## Results for crystals that contain molybdenum: minimum direct gaps

For 16 crystals that contain molybdenum, minimum direct gaps were calculated with HSE06@PBE in GPAW. The table sums up what came out. The crystal structures had been relaxed beforehand with rev-vdW-DF2. Unlike the other columns, mean atomic mass follows from the chemical formula alone.

```
crystal      structure  minimum direct gap (eV)  mean atomic mass (u)
W3MoTe8           Pmm2                      1.3                   139
Mo2SeS3             Cm                      2.0                    61
CdMoTeO6       P-42_1m                      4.7                    48
Mo4Te7S             Pm                      1.1                   109
WMoO6           Pmn2_1                      3.7                    47
WMo3Te8          P-6m2                      1.5                   124
Mo4Se3S5          P3m1                      1.2                    65
W2Mo2Te5Se3       P3m1                      1.3                   120
Mo4Se7S             Pm                      1.5                    81
Mo4TeSe4S3          Pm                      1.6                    77
W2Mo2TeSe7          Pm                      1.7                   103
WMo3Te6Se2          Pm                      1.3                   116
W2Mo2Te7S           Pm                      1.3                   124
WMoSe4            Pmma                      1.6                    99
WMoO6           Pmc2_1                      3.9                    47
Mo2Te3Se         P-6m2                      1.1                   109
```

Sorting by minimum direct gap mostly sorts by mean atomic mass in reverse: crystals with a larger minimum direct gap generally show a lower mean atomic mass. The trend breaks for WMo3Te8 and Mo4Se3S5. With 1.5 eV against 1.2 eV, the minimum direct gap of WMo3Te8 is larger, while its mean atomic mass of 124 u is higher than the 65 u of Mo4Se3S5. A further case is W3MoTe8. With 1.3 eV, it has the larger minimum direct gap compared with 1.1 eV for Mo4Te7S, yet its mean atomic mass of 139 u is higher than the 109 u found for Mo4Te7S. If we split the table, the 3 crystals that contain oxygen come to 4.1 eV on average for minimum direct gap, and the remaining ones to 1.4 eV.